### Crystals that contain carbon: computed Fermi velocity, maximum zone-centre phonon frequency without LO shift and density

The table below lists the Fermi velocity, maximum zone-centre phonon frequency without LO shift and density of 7 crystals that contain carbon, calculated with optB88-vdW in CP2K 2026.2. Unlike the other columns, the mean atomic mass is taken from the formula rather than from the calculations.

| crystal | structure | mean Fermi velocity (×10⁵ m/s) | max. phonon at Γ, no LO shift (cm⁻¹) | density (g/cm³) | mean atomic mass (u) |
|---|---|---|---|---|---|
| TaC | rock salt | 9.441 | 540.44 | 14.37 | 96 |
| ZrHfCN | P3m1 | 5.171 | 695.39 | 9.98 | 74 |
| LuC2 | I4/mmm | 10.074 | 1632.66 | 8.66 | 66 |
| NbC | WC type | 3.604 | 474.81 | 7.38 | 52 |
| NbC | rock salt | 7.847 | 502.67 | 7.61 | 52 |
| YC2 | I4/mmm | 9.460 | 1653.82 | 4.52 | 38 |
| VC | rock salt | 4.497 | 530.06 | 5.77 | 31 |

Of all entries, YC2 has the highest maximum zone-centre phonon frequency without LO shift, at 1653.82 cm⁻¹, while NbC (WC type) has the lowest maximum zone-centre phonon frequency without LO shift, at 474.81 cm⁻¹. Maximum zone-centre phonon frequency without LO shift and Fermi velocity follow each other loosely: the crystals with a higher maximum zone-centre phonon frequency without LO shift are mostly those with a higher Fermi velocity. A counterexample is given by ZrHfCN and TaC. Although ZrHfCN has the higher maximum zone-centre phonon frequency without LO shift (695.39 cm⁻¹ against 540.44 cm⁻¹), a lower Fermi velocity is obtained for it (5.171 ×10⁵ m/s against 9.441 ×10⁵ m/s). No monotonic change in maximum zone-centre phonon frequency without LO shift is seen when one element is replaced by the next one down its group: VC 530.06 cm⁻¹, NbC (rock salt) 502.67 cm⁻¹, TaC 540.44 cm⁻¹. A pair with nearly identical maximum zone-centre phonon frequency without LO shift is TaC and VC, at 540.44 cm⁻¹ and 530.06 cm⁻¹. Their values of Fermi velocity, 9.441 ×10⁵ m/s and 4.497 ×10⁵ m/s, are quite different.